Calculated minimum direct gap and effective electron mass of crystals that contain lead

Below are 7 crystals that contain lead. The minimum direct gap and effective electron mass shown for them are LDA results from GPAW with local orbitals. The geometries were fixed in advance. They had been relaxed with PBEsol.

| crystal | minimum direct gap (eV) | electron mass (mₑ) |
|---|---|---|
| CsNaPb2I6 (P4/mmm) | 1.20 | 0.148 |
| CsRbPb2I6 (P4/mmm) | 1.18 | 0.149 |
| CsKPb2I6 (P4/mmm) | 1.18 | 0.151 |
| BeCd2PbSe4 (Pmm2) | 1.05 | 0.177 |
| CsAgPb2I6 (P4/mmm) | 0.84 | 0.353 |
| CdPbSeS (R3m) | 0.82 | 0.205 |
| Ge2PbTe2Se (P3m1) | 0.51 | 0.184 |

Now compare the effective electron mass with the minimum direct gap. Crystals whose effective electron mass is larger mostly have a smaller minimum direct gap. This is a tendency, not a strict rule. Not every pair follows this. For CsAgPb2I6, the effective electron mass is 0.353 mₑ, above the 0.184 mₑ of Ge2PbTe2Se. But the minimum direct gap of CsAgPb2I6 is 0.84 eV, which is larger than the 0.51 eV of Ge2PbTe2Se. CsNaPb2I6 has the largest minimum direct gap here, 1.20 eV. Ge2PbTe2Se has the smallest, 0.51 eV.